## Table of minimum optical phonon frequency and birefringence for crystals that contain zirconium

We calculate the minimum optical phonon frequency and birefringence of 7 crystals that contain zirconium with PBEsol, using Quantum ESPRESSO 7.5, and collect the results in the table below.

| crystal | structure | min. optical phonon at Γ (cm⁻¹) | birefringence, extraordinary less ordinary index |
|---|---|---|---|
| ZrSi5N8 | I-4 | 49 | 0.0245 |
| Sr2ZrTiO6 | I4/m | -35 | 0.0194 |
| Sr2ZrTiO6 | Fm-3m | -147 | 0.0000 |
| ZrRhAs | half-Heusler | 197 | 0.0000 |
| MgZrInIr | F-43m | 130 | 0.0000 |
| ZrGe2SnO6 | R3m | 82 | -0.0619 |
| ZrTiPb2O6 | R3m | -68 | -0.0937 |

In this table, minimum optical phonon frequency and birefringence show no clear relation. At the top of the range for birefringence stands ZrSi5N8 with 0.0245. At the bottom stands ZrTiPb2O6 with -0.0937. Negative frequencies in the table mark imaginary modes. When one appears, the structure is not stable as given.